## The interlayer binding energy, minimum direct gap and mean nearest-neighbour distance of sheets that contain sulfur

Calculations with r2SCAN+D3(BJ), carried out in GPAW 26.7.0, give the interlayer binding energy, minimum direct gap and mean nearest-neighbour distance of the 8 sheets that contain sulfur listed below.

| crystal | form | binding energy of the two layers (J/m²) | minimum direct gap (eV) | mean nearest-neighbour distance (Å) |
|---|---|---|---|---|
| Bi2Te2S | turned 180°, Te over S | 0.30 | 1.0 | 3.01 |
| Bi2S3 | parallel, S over Bi | 0.28 | 1.2 | 2.77 |
| SnSeS | parallel, Se over Sn | 0.26 | 1.4 | 2.62 |
| HfSeS | parallel, Se over Hf | 0.28 | 1.9 | 2.58 |
| In2SeS | parallel, S over a hollow | 0.25 | 1.7 | 2.58 |
| GaInSeS | parallel, Se over a hollow | 0.25 | 1.7 | 2.49 |
| Al2SeS | parallel, Se over S | 0.16 | 2.9 | 2.38 |
| GaS | parallel, S over S | 0.16 | 2.9 | 2.34 |

A tendency can be seen for the minimum direct gap to be smaller in crystals whose mean nearest-neighbour distance is larger. Compared with GaInSeS, HfSeS has the larger mean nearest-neighbour distance (2.58 Å against 2.49 Å). Even so, its minimum direct gap is larger: 1.9 eV against 1.7 eV. Bi2Te2S has the largest mean nearest-neighbour distance in the table, 3.01 Å, and GaS the smallest mean nearest-neighbour distance, 2.34 Å.